For 6 crystals of three elements, the mean nearest-neighbour distance, Fermi velocity, maximum zone-centre phonon frequency without LO shift and minimum optical phonon frequency were calculated with revPBE+D3(BJ) using CP2K, and the results are collected in the table below.

| crystal | mean nearest-neighbour distance (Å) | mean Fermi velocity (×10⁵ m/s) | max. phonon at Γ, no LO shift (cm⁻¹) | min. optical phonon at Γ (cm⁻¹) |
|---|---|---|---|---|
| SiPbAs2 (R3m) | 2.4429 | 3.98 | 453.12 | 36 |
| Al2BiP (R-3m) | 2.6082 | 10.48 | 317.26 | 97 |
| CuAuSn2 (P-3m1) | 2.6719 | 11.39 | 234.76 | 90 |
| CuAuSb2 (P-3m1) | 2.6824 | 8.13 | 229.94 | 85 |
| GePbAs2 (R3m) | 2.5144 | 3.62 | 298.64 | 31 |
| AuSbS2 (P4mm) | 2.5188 | 10.62 | 329.51 | 62 |

As a rule, though not without exceptions, the crystals with a higher minimum optical phonon frequency are also those with a higher Fermi velocity. An exception is Al2BiP compared with CuAuSn2: although the minimum optical phonon frequency of Al2BiP is higher (97 cm⁻¹ against 90 cm⁻¹), its Fermi velocity is lower (10.48 ×10⁵ m/s against 11.39 ×10⁵ m/s). In terms of Fermi velocity, CuAuSn2 (11.39 ×10⁵ m/s) and GePbAs2 (3.62 ×10⁵ m/s) mark the two ends of the range.